## Project table of crystals of space group R-3m with maximum atomic spin moment, degree of spin polarisation near the Fermi level and density of states near the Fermi level

This table holds the maximum atomic spin moment, degree of spin polarisation near the Fermi level and density of states near the Fermi level for 10 crystals of space group R-3m. None of it is measured: the numbers were computed with PBEsol, using FLEUR MaX-R8.1. No calculation is needed for the mean atomic mass: it follows from the chemical formula.

| crystal | mean atomic mass (u) | max. spin moment of an atom (μB) | degree of spin polarisation (%) | DOS within 0.2 eV of the Fermi level (states/eV per atom) |
|---|---|---|---|---|
| CoIr | 125.6 | 1.3 | 6.01 | 1.4 |
| MnCoPt6 | 160.5 | 3.5 | 27.09 | 1.3 |
| MnFe3 | 55.6 | 2.0 | 48.91 | 1.2 |
| CoCuW4 | 143.0 | 0.7 | 4.72 | 1.1 |
| VSnO2 | 50.4 | 1.6 | 90.20 | 1.0 |
| InFe2Co4Si | 61.3 | 2.7 | 36.35 | 0.7 |
| Zn4CdCoAu2 | 103.4 | 0.8 | 16.47 | 0.4 |
| GdYSb2 | 122.4 | 7.0 | 0.32 | 0.2 |
| GdYAs2 | 99.0 | 7.0 | 13.60 | 0.1 |
| GdYP2 | 77.0 | 7.0 | 17.24 | 0.1 |

The highest degree of spin polarisation near the Fermi level belongs to VSnO2, with 90.20 %, and the lowest degree of spin polarisation near the Fermi level to GdYSb2, with 0.32 %. There is a rough trend in the table: a higher degree of spin polarisation near the Fermi level mostly comes with a lower mean atomic mass. For MnCoPt6 and GdYSb2 the rule breaks down. The degree of spin polarisation near the Fermi level is 27.09 % for MnCoPt6 and 0.32 % for GdYSb2, while the mean atomic mass is 160.5 u for MnCoPt6 and 122.4 u for GdYSb2, so the mean atomic mass of MnCoPt6 is higher. Each step down the group in GdYP2 17.24 %, GdYAs2 13.60 %, GdYSb2 0.32 % brings a lower value of the degree of spin polarisation near the Fermi level.